# Computed values of maximum shift of a host atom, outward shift of the neighbours and defect formation energy for point defects in crystals that contain gallium

Listed here are the maximum shift of a host atom, outward shift of the neighbours and defect formation energy of 16 point defects in crystals that contain gallium, each value calculated with MACE-MPA-0 in MACE 0.3.16.

```
crystal      crystal structure                                                               defect  max. shift of a host atom (Å)  mean outward shift of neighbours (Å)  defect formation energy (eV)
GaIn3Sb3P                 Pmm2                           Sb vacancy (site 1 of 3), cell of 31 atoms                            0.8                                -0.625                          1.68
GaIn2SbAs2                P3m1                           In vacancy (site 4 of 4), cell of 35 atoms                            0.5                                -0.478                          1.08
Ga5As3P2                  Imm2                           As vacancy (site 1 of 2), cell of 29 atoms                            0.5                                -0.430                          2.66
Al2GaIn2As5                R3m                 As vacancy (next to 3 Al and 1 In), cell of 29 atoms                            1.0                                -0.352                          2.86
Al2Ga3InP6                P3m1                            P vacancy (site 4 of 6), cell of 35 atoms                            0.3                                -0.303                          3.10
AlGa4Sb5                   R3m                           Ga vacancy (site 2 of 4), cell of 29 atoms                            0.3                                -0.265                          1.47
Al2GaIn2P5                  Cm                           In vacancy (site 2 of 2), cell of 29 atoms                            0.3                                -0.212                          2.70
GaInCu2S4                  I-4                                         In vacancy, cell of 31 atoms                            0.1                                -0.108                          2.42
Ga4AsP3                   Amm2                           Ga vacancy (next to 4 P), cell of 31 atoms                            0.1                                -0.103                          2.72
GaInN2                    P3m1                            N vacancy (site 2 of 6), cell of 35 atoms                            0.2                                -0.100                          1.20
Ti6Al5Ga                  C2/m    Al-on-Ti antisite (next to 6 Al, 2 Ga and 4 Ti), cell of 36 atoms                            0.0                                 0.000                          0.34
Zn2Al3GaO8                  Cm                    Ga-on-Al antisite (site 1 of 3), cell of 28 atoms                            0.1                                 0.055                          2.53
AlGaInAs3                 Imm2                                  In-on-Ga antisite, cell of 30 atoms                            0.1                                 0.138                          0.27
Al4GaN5                    R3m                                         Ga vacancy, cell of 39 atoms                            0.2                                 0.142                          6.89
LuGaIn2O6                   R3                                         Ga vacancy, cell of 39 atoms                            0.2                                 0.205                          8.56
Ga3AlN4                   Cmm2  Al vacancy, +1% biaxial strain in the (110) plane, cell of 31 atoms                            0.3                                 0.264                          8.30
```

Crystals with a larger outward shift of the neighbours mostly have a smaller maximum shift of a host atom. I note the Al vacancy in Ga3AlN4 and the In vacancy in GaInCu2S4 as one departure from the rule. The outward shift of the neighbours of the Al vacancy in Ga3AlN4 (0.264 Å) is larger than that of the In vacancy in GaInCu2S4 (-0.108 Å), and still its maximum shift of a host atom, 0.3 Å, is larger than 0.1 Å. I split the table into the 3 crystals that contain antimony and the others. The mean outward shift of the neighbours is -0.456 Å for the first group and -0.062 Å for the second.

For the neutral defects listed, the energies are relative to the pure elements, with which atoms are exchanged.